Minimum direct gaps for a set of crystals of four elements

For 13 crystals of four elements we calculated the minimum direct gaps with WC, using ABINIT 10.8.3, and collected the results in the table below. All crystal structures were first relaxed with PBE, and the calculations were then done on those structures. Unlike the other columns, the mean atomic mass does not come from the calculations but from the formula of each crystal.

| crystal | structure | minimum direct gap (eV) | mean atomic mass (u) |
|---|---|---|---|
| Li2HClO | Pnma | 5.2 | 13.3 |
| Li2HIO | Pnma | 4.3 | 31.6 |
| SrZrAl2O6 | R32 | 3.5 | 32.9 |
| MgZnGa4O8 | F-43m | 2.7 | 35.5 |
| BaCaTi2O6 | Fm-3m | 1.8 | 36.9 |
| ZrHfTi2O8 | C222 | 2.2 | 41.1 |
| LuAlGa2O6 | R3 | 3.4 | 43.7 |
| ZrHfGe2O8 | C222 | 2.8 | 45.2 |
| Na2YAuCl6 | Fm-3m | 2.3 | 54.5 |
| Sr2HfSnO6 | C2/m | 3.8 | 56.8 |
| Li4PbSe2I2 | P4/mmm | 0.8 | 71.9 |
| Ba3ZnP2S | P4/mmm | 0.7 | 81.6 |
| K2CuBiBr6 | Fm-3m | 1.4 | 83.0 |

Across the table, a larger minimum direct gap tends to go with a lower mean atomic mass. Compare Sr2HfSnO6 with BaCaTi2O6. Although Sr2HfSnO6 has the larger minimum direct gap (3.8 eV, against 1.8 eV), its mean atomic mass of 56.8 u is higher than the 36.9 u of BaCaTi2O6.